Calculated band gap and elastic constant C33 of crystals of space group R-3m

The table lists 7 crystals of space group R-3m with their band gap and elastic constant C33. All values come from WC calculations run in SIESTA.

| crystal | band gap (eV) | C33 (GPa) |
|---|---|---|
| MgGeN2 | 2.06 | 412.78 |
| MgHgO2 | 1.72 | 395.47 |
| MgSnN2 | 1.62 | 321.81 |
| Na7AgO4 | 1.00 | 50.28 |
| Cu7AgO4 | 0.41 | 108.61 |
| Al2NiAg | 0.00 | 268.87 |
| MgPbN2 | 0.00 | 259.77 |

MgGeN2 has the highest elastic constant C33 here, 412.78 GPa. Na7AgO4 has the lowest, 50.28 GPa. The band gap and the elastic constant C33 tend to move together. A larger band gap usually comes with a higher elastic constant C33. There can be exceptions. Not every pair follows this. For Na7AgO4, the band gap is 1.00 eV, above the 0.00 eV of Al2NiAg. But the elastic constant C33 of Na7AgO4 is 50.28 GPa, which is lower than the 268.87 GPa of Al2NiAg. 4 of the crystals contain magnesium. Their average elastic constant C33 comes to 347.46 GPa. The other crystals average 142.59 GPa. One thing to remember: band gaps from WC are usually smaller than measured ones.